We calculated the gap between filled and empty levels, substitution energy and distance to the site's neighbours of 6 point defects in crystals that contain aluminium with HSE06, running the calculations in VASP. The table gathers the results.

| crystal | crystal structure | defect | gap between filled and empty levels (eV) | substitution energy (eV) | mean distance to neighbours (Å) |
|---|---|---|---|---|---|
| AlF3 | R-3c | O-doped, cell of 32 atoms | 3.885 | 3.77 | 1.85 |
| Al2O3 | R-3c | P-doped, cell of 40 atoms | 4.861 | 7.52 | 2.08 |
| Al6C3N2 | R-3m | P-doped, cell of 44 atoms | 0.000 | 1.47 | 2.19 |
| AlInAs2 | P3m1 | Mg-doped, cell of 36 atoms | 0.000 | 0.72 | 2.60 |
| AlAs | zinc blende | Bi-doped, cell of 54 atoms | 2.007 | 1.70 | 2.64 |
| AlCdAsSe | R3m | Hg-doped, cell of 28 atoms | 0.000 | 2.56 | 2.66 |

If we take only the crystals that contain arsenic, there are 3 of them, and their mean gap between filled and empty levels is 0.669 eV. The remaining ones come to 2.915 eV. In this table, gap between filled and empty levels and substitution energy tend to move in the same direction, with a larger gap between filled and empty levels in most cases pairing with a higher substitution energy. The trend breaks for Bi-doped AlAs and Hg-doped AlCdAsSe: Bi-doped AlAs has a larger gap between filled and empty levels (2.007 eV, against 0.000 eV for Hg-doped AlCdAsSe), but the substitution energy of Bi-doped AlAs is lower, at 1.70 eV against 2.56 eV. The defects here are neutral, and their energies are for atoms exchanged with the pure elements.